**Calculated maximum zone-centre phonon frequency without LO shift, formation energy and minimum optical phonon frequency for crystals of three elements**

For 17 crystals of three elements, the maximum zone-centre phonon frequency without LO shift, formation energy and minimum optical phonon frequency were calculated with PBEsol. The calculations were done in CP2K. The table shows the results. The mean atomic mass column was not calculated. It comes from the formula of each crystal.

```
crystal,"max. phonon at Γ, no LO shift (cm⁻¹)",formation energy (eV/atom),mean atomic mass (u),min. optical phonon at Γ (cm⁻¹)
LiZnP (half-Heusler),375.3,-0.56,34,238.20
V2Si3Ge (C2),441.5,-0.43,43,161.42
LuNiSb (half-Heusler),199.1,-0.86,118,158.51
KCoO2 (R-3m),561.6,-1.24,33,146.63
SrZn2N2 (P-3m1),455.5,-0.39,49,128.75
ScInO3 (R-3),602.2,-2.52,42,123.12
NbSiP (P4/nmm),467.0,-0.79,51,113.10
NbSiBi (P4/nmm),364.1,-0.24,110,84.99
Si6GeSn (P-42m),462.5,0.10,45,75.93
SrAs2C (R-3m),1065.9,0.31,62,68.55
SiGe2Pb (P3m1),355.0,0.28,95,27.76
TiSiO4 (F222),1104.6,-2.83,23,27.09
ZnCd4Te5 (R3m),212.7,-0.50,115,22.52
RbK3Se2 (P6/mmm),165.8,-0.79,60,-46.88
Ti3SnTe8 (P-4),273.1,-0.49,107,-79.23
AlWSe4 (Cmmm),351.3,-0.26,88,-79.41
LiInO2 (P6_3/mmc),900.0,-1.65,38,-112.24
```

Knowing the mean atomic mass of a crystal in this table does not help much to guess its minimum optical phonon frequency. The minimum optical phonon frequency ranges from −112.24 cm⁻¹ for LiInO2 to 238.20 cm⁻¹ for LiZnP. The table lists the phonon frequencies. Imaginary frequencies are written in it as negative values. Such a frequency shows that the structure is not stable in this form.